**Defect formation energy, outward shift of the neighbours and maximum shift of a host atom of point defects in crystals that contain selenium, calculated values**

The table below lists the defect formation energy, outward shift of the neighbours and maximum shift of a host atom of 11 point defects in crystals that contain selenium. I calculated all values with MACE-MPA-0+D3(BJ) in MACE.

```
crystal,crystal structure,defect,defect formation energy (eV),mean outward shift of neighbours (Å),max. shift of a host atom (Å)
Mo2Se3S,P3m1,"Se vacancy (site 2 of 3), cell of 23 atoms",2.827,-0.031,0.05
PtSnSe2S2,P2/m,"S-on-Se antisite, cell of 24 atoms",-0.124,-0.021,0.04
GaSe,R3m,"Ga vacancy (site 1 of 2), cell of 27 atoms",2.318,-0.351,1.17
ZrSnSeS3,P3m1,"Zr-on-Sn antisite, cell of 24 atoms",-2.945,-0.001,0.02
BeSe,wurtzite,"Be vacancy, −3% biaxial strain in the (0001) plane, cell of 35 atoms",1.629,-0.103,0.14
W2TeSe2S,P3m1,"Te-on-Se antisite (site 1 of 2), cell of 24 atoms",0.734,-0.071,0.14
Bi2Sb2Te3Se3,C2/m,"Bi-on-Te antisite (3-fold site), cell of 30 atoms",0.439,-0.080,0.11
Sb2Te2Se,P1,"Te-on-Se antisite (3-fold site), cell of 30 atoms",0.251,0.041,0.06
GaIn3Se4,P3m1,"In vacancy (site 3 of 3), cell of 31 atoms",2.170,-0.765,1.37
Zr2Hf3Se10,P-3m1,"Hf vacancy (site 1 of 2), cell of 44 atoms",7.301,-0.170,0.17
Mo4Te3Se4S,P3m1,"S vacancy, cell of 47 atoms",3.470,0.112,0.17
```

Crystals with a higher defect formation energy mostly have a larger maximum shift of a host atom as well. Not every pair follows this. For the Se vacancy in Mo2Se3S the defect formation energy is 2.827 eV and for the Te-on-Se antisite in W2TeSe2S it is 0.734 eV, so the Se vacancy in Mo2Se3S has the higher defect formation energy, yet the maximum shift of a host atom of the Se vacancy in Mo2Se3S, 0.05 Å, is smaller than that of the Te-on-Se antisite in W2TeSe2S, 0.14 Å. In this table the Hf vacancy in Zr2Hf3Se10 has the highest defect formation energy, 7.301 eV, and the Zr-on-Sn antisite in ZrSnSeS3 the lowest, −2.945 eV.